### Mean nearest-neighbour distance and density of crystals that contain copper

We calculated the mean nearest-neighbour distance and density of 12 crystals that contain copper with PET-OMat-S in UPET 0.3.1. The results are collected in the table below. The mean atomic mass follows from the chemical formula alone, so it is not a calculated result.

```
crystal      structure  mean atomic mass (u)  mean nearest-neighbour distance (Å)  density (g/cm³)
CuAgAu2        Heusler                 141.3                                2.779           14.201
NiCuPt    half-Heusler                 105.8                                2.433           11.875
NiCu2Sn          F-43m                  76.1                                2.619            9.136
Ni2CuAg        Heusler                  72.2                                2.549            9.399
Cu3Ag3N2         P-4m2                  67.8                                2.003            6.622
Cu3BiS4          P-43m                  66.0                                2.343            5.314
AlCoCuRu          P4mm                  62.6                                2.503            8.374
PrAl3Cu           I4mm                  57.1                                2.580            4.907
CuS               Cccm                  47.8                                2.297            4.384
Ti2AlCu           Cmmm                  46.6                                2.676            5.064
CuO        zinc blende                  39.8                                1.956            5.729
Al2Cu             Immm                  39.2                                2.675            4.464
```

In general, the mean atomic mass is higher where the density is higher, although there are exceptions. The tendency does not hold for CuO and PrAl3Cu. For CuO, the density is 5.729 g/cm³ and the mean atomic mass is 39.8 u. For PrAl3Cu, they are 4.907 g/cm³ and 57.1 u. So CuO has the higher density but the lower mean atomic mass. Why is PrAl3Cu less dense than CuO? Its atoms take up more room, with a volume per atom of 19.3 Å³ compared with 11.5 Å³. Since density is the mean atomic mass divided by the volume per atom, this outweighs the heavier atoms of PrAl3Cu. The highest density in the table belongs to CuAgAu2 (14.201 g/cm³), and the lowest to CuS (4.384 g/cm³).